The table lists ionisation energy and band gap for 7 films with (11-20) faces that contain antimony. We compute every value with LDA, running CP2K. We don't relax the structures in these runs. That step uses PBEsol, a different method, and happens first.

```
crystal,crystal structure,film,ionisation energy (eV),band gap (eV)
PbSbAsO6(11-20),P312,10.3 Å,7.428,2.34
AlGa2InSb4(11-20),P3m1,4.4 Å,5.299,1.34
AlIn2Sb2P(11-20),P3m1,8.7 Å,5.009,0.86
AlIn2Sb2As(11-20),P3m1,11.1 Å,4.912,0.68
GaInSbP(11-20),P3m1,6.3 Å,5.236,0.60
In5SbAs4(11-20),R3m,6.6 Å,4.958,0.32
GaInSb2(11-20),R3m,6.7 Å,4.759,0.00
```

When the ionisation energy goes up, the band gap mostly goes up with it. GaInSbP(11-20) breaks this: its ionisation energy is 5.236 eV against 5.009 eV for AlIn2Sb2P(11-20), so it has the higher ionisation energy, yet its band gap of 0.60 eV is smaller than the 0.86 eV of AlIn2Sb2P(11-20). The ionisation energy runs from 4.759 eV for GaInSb2(11-20) up to 7.428 eV for PbSbAsO6(11-20).